### Crystals with the rock-salt structure: maximum atomic spin moments

The following table covers 6 crystals with the rock-salt structure. Their maximum atomic spin moments are not measured values but results of WC calculations that I carried out with Elk. All structures had first been relaxed using PBEsol. The column of mean atomic masses is derived from the formulas alone.

```
crystal,mean atomic mass (u),max. spin moment of an atom (μB)
FeO,35.9,3.6
GdN,85.6,6.9
CrN,33.0,1.7
PrO,78.5,2.0
GdC,84.6,6.9
EuTe,139.8,6.7
```

Crystals with a higher mean atomic mass mostly have a larger maximum atomic spin moment as well. EuTe does not fit this tendency: its mean atomic mass is higher than that of GdC (139.8 u against 84.6 u), yet its maximum atomic spin moment is smaller (6.7 μB against 6.9 μB).